### Computed lattice parameter a, maximum zone-centre phonon frequency without LO shift and elastic constant C11 for crystals with the cubic perovskite structure

Here we collect the lattice parameter a, maximum zone-centre phonon frequency without LO shift and elastic constant C11 of 12 crystals with the cubic perovskite structure. Every value was calculated with SevenNet-0, using SevenNet 0.13.0.

| crystal | a (Å) | max. phonon at Γ, no LO shift (cm⁻¹) | C11 (GPa) |
|---|---|---|---|
| CsTlF3 | 4.80 | 230 | 68.0 |
| ScFeS3 | 4.34 | 522 | 184.1 |
| AlInO3 | 3.71 | 732 | 268.4 |
| BaInH3 | 4.31 | 390 | 43.7 |
| NdCuO3 | 3.83 | 587 | 313.8 |
| LiCdF3 | 4.41 | 437 | 111.5 |
| NdRuO3 | 3.97 | 683 | 249.8 |
| KCdF3 | 4.47 | 379 | 102.3 |
| BaCuF3 | 4.26 | 378 | 99.4 |
| BaTiO3 | 4.04 | 436 | 273.9 |
| NdIrO3 | 4.00 | 679 | 304.6 |
| TaZnO3 | 4.00 | 508 | 339.1 |

- If you sort the crystals by elastic constant C11, the lattice parameter a generally falls as you go, if not at every single step.
- Not all crystals follow this pattern. The elastic constant C11 is higher for TaZnO3 (339.1 GPa) than for AlInO3 (268.4 GPa), whereas the lattice parameter a of TaZnO3 (4.00 Å) is larger than that of AlInO3 (3.71 Å).
- The elastic constant C11 ranges from 43.7 GPa for BaInH3 up to 339.1 GPa for TaZnO3.